Here are band gap and lattice parameter b for 9 crystals of space group C2 that contain carbon. Every value was calculated with r2SCAN+rVV10, using the unnamed code.

```
crystal   band gap (eV)  b (Å)
Li4TiCO6            4.6   5.38
Li4HfCO6            5.0   5.37
Li4ZrCO6            5.0   5.35
Li4VCO6             1.1   5.32
Li4GeCO6            5.0   5.30
Pd5PtC2             0.0   5.05
AuPd5C2             0.0   5.04
NiPd5C2             0.0   5.03
CoPd5C2             0.0   5.00
```

- The largest lattice parameter b in the table belongs to Li4TiCO6 at 5.38 Å, and the smallest to CoPd5C2 at 5.00 Å.
- In general, a larger band gap comes with a larger lattice parameter b in this table.
- Against the tendency, Li4ZrCO6 and Li4TiCO6 stand the other way round in lattice parameter b: Li4ZrCO6 has the larger band gap (5.0 eV vs. 4.6 eV), but a lattice parameter b of 5.35 Å, which is smaller than 5.38 Å.
- Going down the group in Li4TiCO6 5.38 Å, Li4ZrCO6 5.35 Å, Li4HfCO6 5.37 Å, the lattice parameter b doesn't change in one direction all the way.
- Averaged over the 5 crystals that contain oxygen, the lattice parameter b is 5.34 Å, compared with 5.03 Å for the rest.